This entry gives formation energy, mean nearest-neighbour distance and density for 12 crystals that contain bromine. The values come from PBEsol calculations in ABINIT 10.8.3. The column for mean atomic mass is not computed. It is taken from the chemical formula.

| crystal | formation energy (eV/atom) | mean nearest-neighbour distance (Å) | density (g/cm³) | mean atomic mass (u) |
|---|---|---|---|---|
| Ag4I3Br (Pm-3m) | -0.326 | 2.9632 | 7.117 | 111.51 |
| RbPbIBrCl (Pmmm) | -1.306 | 3.1465 | 4.289 | 106.98 |
| CsBr (P6_3/mmc) | -1.861 | 3.5468 | 3.013 | 106.41 |
| CsBr (zinc blende) | -1.804 | 3.4957 | 2.687 | 106.41 |
| Cs3Sb2Br9 (P-3m1) | -1.341 | 2.9824 | 4.375 | 97.24 |
| Cs2BrCl (R-3m) | -1.971 | 3.4938 | 3.627 | 95.29 |
| Cs2SeBr6 (Fm-3m) | -1.141 | 2.8441 | 4.489 | 91.58 |
| Ba4I2BrClF4 (I4mm) | -3.110 | 2.8983 | 5.158 | 82.87 |
| Rb2SeBr6 (Fm-3m) | -1.092 | 2.8224 | 4.214 | 81.04 |
| CsSnBrCl2 (P4/mmm) | -1.452 | 3.0197 | 3.769 | 80.48 |
| Ag2BrF (P4/mmm) | -0.584 | 2.5748 | 6.889 | 78.66 |
| Rb2LiRhBr6 (P-3m1) | -1.347 | 2.7133 | 4.293 | 76.02 |

The highest density is that of Ag4I3Br, at 7.117 g/cm³. The lowest density is that of CsBr (zinc blende), at 2.687 g/cm³. Density and mean nearest-neighbour distance tend to move in opposite directions. Where the density is higher, the mean nearest-neighbour distance is mostly smaller.

Compare Ag4I3Br with Rb2LiRhBr6. Ag4I3Br has the higher density (7.117 g/cm³ against 4.293 g/cm³), but its mean nearest-neighbour distance is larger (2.9632 Å against 2.7133 Å). A further case runs against the trend. Cs3Sb2Br9 has a higher density than Rb2SeBr6 (4.375 g/cm³ and 4.214 g/cm³). Even so, the mean nearest-neighbour distance of Cs3Sb2Br9 is larger than that of Rb2SeBr6 (2.9824 Å and 2.8224 Å). Mean density: 3.660 g/cm³ for the 6 crystals that contain caesium, 5.327 g/cm³ for the rest.